### Net spin moment per atom and density of states near the Fermi level computed for a set of films with (100) faces

The table lists the net spin moment per atom and density of states near the Fermi level of 11 films with (100) faces, calculated with r2SCAN+rVV10 in the unnamed code. All crystal structures had previously been relaxed using PBEsol.

<table>
<tr><th>crystal</th><th>crystal structure</th><th>film</th><th>net moment per atom (μB)</th><th>DOS within 0.2 eV of the Fermi level (states/eV per atom)</th></tr>
<tr><td>TiNbO4(100)</td><td>I-4m2</td><td>5.9 Å</td><td>0.041</td><td>0.25</td></tr>
<tr><td>CaCo2P2(100)</td><td>I4/mmm</td><td>7.6 Å</td><td>0.000</td><td>0.48</td></tr>
<tr><td>Co4Pd3(100)</td><td>–</td><td>10 Å, Pd at the surface</td><td>1.255</td><td>0.82</td></tr>
<tr><td>ThFe2SiC(100)</td><td>Cmcm</td><td>5.8 Å</td><td>0.597</td><td>0.75</td></tr>
<tr><td>FeMoSi2(100)</td><td>P2_1</td><td>13.9 Å</td><td>0.512</td><td>0.58</td></tr>
<tr><td>Co4Pd2Pt(100)</td><td>–</td><td>10 Å, Pt at the surface</td><td>1.275</td><td>0.83</td></tr>
<tr><td>LaFeSi(100)</td><td>P4/nmm</td><td>6.1 Å</td><td>0.539</td><td>0.53</td></tr>
<tr><td>MgMnGe(100)</td><td>P4/nmm</td><td>9.6 Å</td><td>1.063</td><td>0.49</td></tr>
<tr><td>VO2(100)</td><td>P4_2/mnm</td><td>6.8 Å</td><td>0.333</td><td>0.35</td></tr>
<tr><td>CoNiRu(100)</td><td>P2_1/m</td><td>8.7 Å</td><td>1.174</td><td>1.12</td></tr>
<tr><td>LaMnAs(100)</td><td>P4/nmm</td><td>8.0 Å</td><td>0.768</td><td>0.77</td></tr>
</table>

As a tendency, the net spin moment per atom increases with the density of states near the Fermi level. The tendency does not hold for ThFe2SiC(100) and MgMnGe(100). Although ThFe2SiC(100) has a higher density of states near the Fermi level, 0.75 states/eV per atom against 0.49 states/eV per atom, its net spin moment per atom of 0.597 μB is smaller than the 1.063 μB of MgMnGe(100). Among these crystals, the net spin moment per atom is largest for Co4Pd2Pt(100) (1.275 μB) and smallest for CaCo2P2(100) (0.000 μB).